**Calculated values of minimum direct gaps for crystals that contain germanium**

For 12 crystals that contain germanium, we calculated the minimum direct gaps with PBEsol, using Quantum ESPRESSO 7.5. The results are given below. Unlike the other columns, the mean atomic mass is derived from the formula rather than calculated.

```
crystal               minimum direct gap (eV)  mean atomic mass (u)
Li4MgGeO4 (C2/m)                          1.1                  18.9
Si5GeN8 (Cc)                              4.2                  23.2
Si4GeC5 (P3m1)                            2.8                  24.5
LiGeNO (Pca2_1)                           3.4                  27.4
Ti3GeO8 (R3m)                             3.5                  28.7
TiGeO4 (P-42_1m)                          1.5                  30.7
ZnGa2GeO6 (I4/m)                          0.5                  37.3
Ge2SnO6 (C222)                            2.6                  40.0
Si7Ge3 (I-4m2)                            0.3                  41.4
Si2GeSn3N8 (Imm2)                         0.9                  42.6
TaNbGeO6 (P4_2nm)                         0.9                  49.2
Cs2Ge2Br3Cl3 (P-4m2)                      0.5                  75.7
```

The minimum direct gap is largest for Si5GeN8 (4.2 eV) and smallest for Si7Ge3 (0.3 eV). Crystals with a larger minimum direct gap tend to have a lower mean atomic mass. Compared with Li4MgGeO4, Ti3GeO8 has a larger minimum direct gap (3.5 eV against 1.1 eV) but a higher mean atomic mass (28.7 u against 18.9 u), contrary to the trend. Si2GeSn3N8 and ZnGa2GeO6 likewise do not follow the tendency. The minimum direct gap is larger for Si2GeSn3N8 (0.9 eV) than for ZnGa2GeO6 (0.5 eV), whereas the mean atomic mass is higher for Si2GeSn3N8 (42.6 u) than for ZnGa2GeO6 (37.3 u). The mean minimum direct gap is 2.8 eV among the 3 crystals that contain nitrogen and 1.5 eV among the rest.